Using PySCF 2.15.1 with PBEsol, I calculated the density of states near the Fermi level and Fermi velocity of 7 crystals of the NiAs type, as listed below. The mean atomic mass was not a result of the calculations but followed from the formula.

| crystal | DOS within 0.2 eV of the Fermi level (states/eV per atom) | mean Fermi velocity (×10⁵ m/s) | mean atomic mass (u) |
|---|---|---|---|
| MoP | 0.42 | 6.2 | 63.46 |
| MoN | 0.46 | 7.2 | 54.98 |
| IrSn | 0.40 | 7.7 | 155.47 |
| PdBi | 0.48 | 8.4 | 157.70 |
| AlAs | 0.21 | 6.6 | 50.95 |
| CoSi | 0.50 | 5.3 | 43.51 |
| GdAs | 0.17 | 5.4 | 116.09 |

I could not see any clear link between the density of states near the Fermi level and the mean atomic mass in these results.